This table gives calculated band gaps of 11 crystals of 5 elements. The calculations were done with vdW-DF in SIESTA. The geometries come from a prior relaxation with PBE. Mean atomic mass follows from the formula alone and is not a result of the calculations.

| crystal | band gap (eV) | mean atomic mass (u) |
|---|---|---|
| LuScSiGeO7 (P1) | 4.6 | 39 |
| BaCaYSbO6 (F-43m) | 3.6 | 48 |
| ZrHfSiGeO8 (Cm) | 3.6 | 42 |
| HfSiGeSnO8 (Cm) | 2.2 | 44 |
| KSrHfBiO6 (F-43m) | 1.1 | 61 |
| KSrZrBiO6 (F-43m) | 1.1 | 52 |
| RbKLa2Sn4O12 (I4/mmm) | 0.9 | 53 |
| KSrTiBiO6 (F-43m) | 0.5 | 48 |
| TaV2MoCN3 (P3m1) | 0.0 | 54 |
| TaV2RuCN3 (P3m1) | 0.0 | 55 |
| TaV2WCN3 (P3m1) | 0.0 | 65 |

Crystals with larger band gaps mostly have lower mean atomic masses. Compare KSrHfBiO6 and KSrTiBiO6. With 1.1 eV, the band gap of KSrHfBiO6 is larger than the 0.5 eV of KSrTiBiO6, yet its mean atomic mass, 61 u, is higher than 48 u. A mean band gap of 3.5 eV holds for the 3 crystals that contain germanium. The rest average 0.9 eV.